**Films that contain mercury: mean nearest-neighbour distance, minimum direct gap and ionisation energy**

The table below lists the mean nearest-neighbour distance, minimum direct gap and ionisation energy of 17 films that contain mercury. All values were calculated with PBE using the unnamed code.

```
crystal              crystal structure                    film  mean nearest-neighbour distance (Å)  minimum direct gap (eV)  ionisation energy (eV)
Sr3Hg2PbCl12(11-20)                  –  8 Å, Hg at the surface                                2.690                    2.343                    6.42
ZnHgO2(11-20)                     P3m1                   5.1 Å                                1.921                    1.568                    6.08
Mg3HgSeS3(11-20)                  P3m1                   8.3 Å                                2.441                    2.038                    6.07
Mg2Hg2SeS3(11-20)                  R3m                   4.2 Å                                2.408                    2.388                    6.04
Cd3Hg2SeS4(11-20)                  R3m                   4.2 Å                                2.496                    1.642                    5.77
CdHgSeS(11-20)                    P3m1                   8.6 Å                                2.558                    1.206                    5.75
ZnHg4S5(11-20)                     R3m                   6.2 Å                                2.450                    1.078                    5.72
Mg2ZnHgO4(010)                    Amm2                  15.9 Å                                1.995                    0.609                    5.62
Zn2Cd2Hg2Te3S3(010)                  –   9 Å, S at the surface                                2.547                    0.640                    5.45
CdHgTeS(11-20)                     R3m                   6.7 Å                                2.601                    0.985                    5.43
Hg3TeS2(11-20)                    P3m1                   6.6 Å                                2.586                    0.803                    5.40
HgSnCO(11-20)                      R3m                  14.5 Å                                2.067                    0.231                    5.30
MgCd3HgTe5(100)                   Imm2                   9.4 Å                                2.803                    1.205                    5.28
MgHgTeSe(11-20)                    R3m                  13.5 Å                                2.669                    1.004                    5.27
Cd2Hg3Te3Se2(010)                   Cm                   9.2 Å                                2.701                    0.839                    5.24
ZnCdHgTe3(010)                    Imm2                   9.2 Å                                2.731                    1.067                    5.12
HgTe(10-10)                     P3_221                  13.7 Å                                2.748                    0.723                    4.79
```

Of all the crystals listed, Mg2Hg2SeS3(11-20) has the largest minimum direct gap, at 2.388 eV. The smallest minimum direct gap belongs to HgSnCO(11-20), at 0.231 eV. There is a tendency in the table for the minimum direct gap to be larger where the ionisation energy is higher. An exception is Mg2ZnHgO4(010). Its ionisation energy (5.62 eV) is higher than that of ZnCdHgTe3(010) (5.12 eV), while its minimum direct gap (0.609 eV) is smaller than that of ZnCdHgTe3(010) (1.067 eV). The tendency does not hold for Zn2Cd2Hg2Te3S3(010) and MgHgTeSe(11-20) either. Of the two, Zn2Cd2Hg2Te3S3(010) has the higher ionisation energy, 5.45 eV against 5.27 eV for MgHgTeSe(11-20), while its minimum direct gap, 0.640 eV, is smaller than the 1.004 eV found for MgHgTeSe(11-20). If we take the 8 crystals that contain tellurium, their mean minimum direct gap is 0.908 eV. For the remaining crystals it is 1.456 eV. Although HgSnCO(11-20) and MgCd3HgTe5(100) differ little in ionisation energy (5.30 eV against 5.28 eV), their minimum direct gaps are clearly apart: 0.231 eV against 1.205 eV.